### Formation energy and volume per atom computed for crystals that contain cadmium

The table lists formation energy and volume per atom for 20 crystals that contain cadmium, calculated with AM05 in SIESTA 5.4.2. The formula alone gives the mean atomic mass. It is not a calculated result.

| crystal | structure | formation energy (eV/atom) | volume per atom (Å³) | mean atomic mass (u) |
|---|---|---|---|---|
| HgCdTe2 | Pmc2_1 | −0.268 | 35.10 | 142.1 |
| ZnCd2Te3 | Cmc2_1 | −0.321 | 32.73 | 112.2 |
| CdCu2PbTe4 | I-42m | −0.033 | 31.26 | 119.6 |
| ZnCd3Te2Se2 | P3m1 | −0.402 | 30.33 | 102.0 |
| InCd2AgSe4 | I-42m | −0.444 | 28.12 | 95.4 |
| Cd3PbS4 | Amm2 | −0.498 | 27.58 | 84.1 |
| MgCd4HgSe4S2 | Cm | −0.638 | 27.34 | 87.9 |
| MgCd4HgSe3S3 | Cm | −0.648 | 26.73 | 84.0 |
| ZnCd3Se4 | P-43m | −0.538 | 26.66 | 89.8 |
| ZnCdSe2 | P-4m2 | −0.566 | 25.82 | 83.9 |
| Cd2AsF | P-6m2 | −0.774 | 22.51 | 79.7 |
| Rb2CdPbF6 | P4/mmm | −2.467 | 20.32 | 60.5 |
| CdSn3O4 | P3m1 | −1.088 | 18.75 | 66.6 |
| MgCd3O4 | P3m1 | −1.393 | 15.43 | 53.2 |
| Al6Cd4SO12 | I-43m | −2.301 | 15.28 | 36.3 |
| ZnCd3O4 | P-43m | −1.182 | 14.90 | 58.3 |
| ZnCdSn2O4 | P4/mmm | −0.923 | 13.97 | 59.9 |
| Zn5Cd3O8 | Pm | −1.328 | 13.25 | 49.5 |
| CdSnO3 | R-3 | −1.394 | 13.23 | 55.8 |
| ZnCd3O4 | Cmmm | −1.149 | 12.24 | 58.3 |

The formation energy is highest for CdCu2PbTe4 (−0.033 eV/atom) and lowest for Rb2CdPbF6 (−2.467 eV/atom). In most cases a crystal with a higher mean atomic mass also has a higher formation energy. Rb2CdPbF6 is an exception: its mean atomic mass is higher than that of Zn5Cd3O8 (60.5 u against 49.5 u), yet its formation energy is lower (−2.467 eV/atom against −1.328 eV/atom).